We run WC calculations in SIESTA 5.4.2 on 6 films that contain caesium and collect their band gap and mean nearest-neighbour distance in the table below.

| crystal | crystal structure | film | band gap (eV) | mean nearest-neighbour distance (Å) |
|---|---|---|---|---|
| CsK4(010) | C2/m | 14.7 Å | 0.0 | 4.335 |
| Cs4PF(100) | Pmn2_1 | 8.5 Å | 0.0 | 2.899 |
| Cs2BaZn6Sn6(100) | – | 7 Å, Cs at the surface | 0.0 | 2.885 |
| CsBiBrF5(11-20) | – | 8 Å, Br at the surface | 1.3 | 2.253 |
| CsBiClF5(11-20) | – | 8 Å, Cl at the surface | 1.8 | 2.230 |
| CsBiF6(11-20) | – | 8 Å, F at the surface | 2.6 | 2.173 |

When the band gap goes up, the mean nearest-neighbour distance mostly goes down. We get a mean band gap of 1.9 eV for the 3 crystals that contain bismuth and 0.0 eV for all the others.